**Table of band gaps for crystals that contain manganese**

The table lists the band gaps of 7 crystals that contain manganese, as calculated with r2SCAN+D3(BJ) in VASP. The mean atomic mass listed in the table is obtained from the formula alone.

\begin{tabular}{lrrr}
\hline
crystal & structure & band gap (eV) & mean atomic mass (u) \\
\hline
MgMn2O8 & P-3m1 & 1.791 & 23.83 \\
MnBi2Te4 & R-3m & 0.843 & 140.47 \\
MnC2O6 & P2\_1/c & 2.101 & 19.44 \\
MnH4S2Cl2 & C2/m & 2.541 & 21.55 \\
MnS2 & P-1 & 0.340 & 39.69 \\
MnH4Cl2O2 & C2/m & 2.949 & 17.99 \\
MnH4SCl2O & C2 & 2.929 & 19.77 \\
\hline
\end{tabular}

As a rule, crystals whose mean atomic mass is higher have a smaller band gap. An exception is formed by MnBi2Te4 and MnS2: MnBi2Te4 has the higher mean atomic mass (140.47 u against 39.69 u), yet its band gap is larger (0.843 eV against 0.340 eV). Crystals that contain chlorine, 3 in number, average 2.806 eV in band gap, while the remaining crystals average 1.269 eV. With 2.949 eV, the band gap of MnH4Cl2O2 is the largest in the table. That of MnS2, 0.340 eV, is the smallest.